Computed band gap on the k-point mesh and maximum atomic spin moment of crystals that contain fluorine

For 17 crystals that contain fluorine, the band gap on the k-point mesh and maximum atomic spin moment were obtained from r2SCAN calculations carried out in VASP, and the results are compiled below. Prior to these calculations, all structures were relaxed with PBE+U. Zero stands for any gap under 0.1 eV. The mean atomic mass is not a calculated result but follows directly from the chemical formula.

| crystal | structure | gap on the k-point mesh (eV) | max. spin moment of an atom (μB) | mean atomic mass (u) |
|---|---|---|---|---|
| HfMnInF7 | Cmcm | 3.84 | 4.65 | 48 |
| NaVMnF6 | P4_2nm | 1.07 | 4.63 | 27 |
| MnCoNiF6 | P4_2nm | 1.79 | 4.61 | 32 |
| MnTl3F6 | R-3 | 0.17 | 4.59 | 78 |
| LiMnCu2F7 | P-1 | 0.25 | 4.57 | 29 |
| Fe2AgF7 | C2/c | 1.26 | 4.24 | 35 |
| LiMn2PbF9 | C2/c | 0.25 | 3.80 | 38 |
| RbVFeF6 | Imma | 0.13 | 3.76 | 34 |
| K2MnCrF8 | P2_1/c | 0.98 | 3.75 | 28 |
| Fe3PO4F3 | R3 | 1.24 | 3.65 | 29 |
| LiTl2CoF6 | C2/c | 0.96 | 3.21 | 59 |
| KCo2F7 | Cmmm | 1.17 | 3.16 | 29 |
| K2AlCoF7 | Imma | 1.98 | 2.78 | 27 |
| K3MgCo2F9 | P4/mmm | 0.82 | 2.77 | 29 |
| CrPb3O4F | I4/mcm | 0.84 | 2.73 | 84 |
| Cr4Pb2O9F2 | C2/m | 0.00 | 2.34 | 47 |
| Rb2Ni3SnF12 | R-3m | 2.15 | 1.76 | 39 |

A clear connection between band gap on the k-point mesh and maximum atomic spin moment cannot be established from these data. Averaged over the 7 crystals that contain manganese, the maximum atomic spin moment amounts to 4.37 μB. The average over the rest of the table is 3.04 μB.